**Point defects in crystals that contain oxygen and their calculated change in volume per atom and gap between filled and empty levels**

The following table gives calculated values of change in volume per atom and gap between filled and empty levels for 11 point defects in crystals that contain oxygen. The calculations were carried out in the unnamed code at the PBEsol level.

| crystal | crystal structure | defect | change in volume (%) | gap between filled and empty levels (eV) |
|---|---|---|---|---|
| NbAlO4 | C2/m | 16.7% Ga | 0.985 | 3.6 |
| TiZnO3 | R-3 | Hg-doped, cell of 40 atoms | 2.298 | 2.8 |
| HfSn3O8 | C222 | Si-doped, cell of 48 atoms | -2.466 | 2.1 |
| GeO2 | rutile | 12.5% Pb | 6.055 | 0.9 |
| Bi2SeO2 | I4/mmm | 7.69% Te | 0.793 | 0.4 |
| In2O3 | R-3c | Fe-doped, cell of 40 atoms | -1.301 | 0.3 |
| NiO | R-3m | Si-doped, cell of 64 atoms | 1.495 | 0.2 |
| ZnAlNO | Pmc2_1 | Cl-doped, cell of 32 atoms | 4.892 | 0.0 |
| Sc2SeO2 | I4/mmm | Cl-doped, cell of 25 atoms | -0.203 | 0.0 |
| ZnAg2SiO4 | Pc | Ga-doped, cell of 32 atoms | 0.850 | 0.0 |
| Na2La2Si3O10 | I4/mmm | 5% F | 0.852 | 0.0 |

Across this table, the change in volume per atom and the gap between filled and empty levels show no clear relation to each other.